**Density, formation energy and volume per atom of crystals that contain lithium**

For 12 crystals that contain lithium, the density, formation energy and volume per atom were calculated with PBE using VASP, and the results are collected in the table below.

\begin{tabular}{lrrrr}
\hline
crystal & structure & density (g/cm³) & formation energy (eV/atom) & volume per atom (Å³) \\
\hline
NaLiTi2O4 & C2/m & 3.912 & -2.524 & 10.1 \\
Cs2NaLiSiO4 & P1 & 3.983 & -2.079 & 18.0 \\
LiPTe2 & R3m & 4.007 & -0.210 & 30.4 \\
Li7AgAuN3 & R3m & 4.640 & -0.300 & 11.8 \\
Li2AgF3 & P-3m1 & 4.742 & -2.276 & 10.4 \\
NaLiNb2Se6 & R3 & 4.757 & -0.730 & 24.1 \\
Li2NdIn & Heusler & 5.113 & -0.154 & 22.2 \\
Li4Ta3NbGe4O20 & Pm & 5.245 & -2.315 & 12.6 \\
Li2AlPb & P4/mmm & 5.384 & -0.149 & 19.1 \\
Li2BiSbO6 & P4/m & 5.875 & -1.270 & 12.5 \\
Li2CuW2O8 & P-1 & 6.503 & -1.961 & 11.3 \\
LiAgPdO2 & Imm2 & 6.599 & -0.753 & 12.7 \\
\hline
\end{tabular}

Crystals with a larger volume per atom tend, on the whole, to have a higher formation energy as well. An exception is Cs2NaLiSiO4 compared with Li7AgAuN3: although the volume per atom of Cs2NaLiSiO4 is larger (18.0 Å³ against 11.8 Å³), its formation energy is lower (-2.079 eV/atom against -0.300 eV/atom). In the same way, although the volume per atom of Li4Ta3NbGe4O20 (12.6 Å³) is larger than that of Li2CuW2O8 (11.3 Å³), the formation energy of Li4Ta3NbGe4O20 (-2.315 eV/atom) is lower than that of Li2CuW2O8 (-1.961 eV/atom). Although the volume per atom of Li4Ta3NbGe4O20 (12.6 Å³) is close to that of Li2BiSbO6 (12.5 Å³), their formation energies differ markedly: -2.315 eV/atom against -1.270 eV/atom. The 6 crystals that contain oxygen have a mean volume per atom of 12.9 Å³, against 19.7 Å³ for the rest. Of the crystals listed, LiPTe2 has the largest volume per atom, at 30.4 Å³, and NaLiTi2O4 the smallest volume per atom, at 10.1 Å³.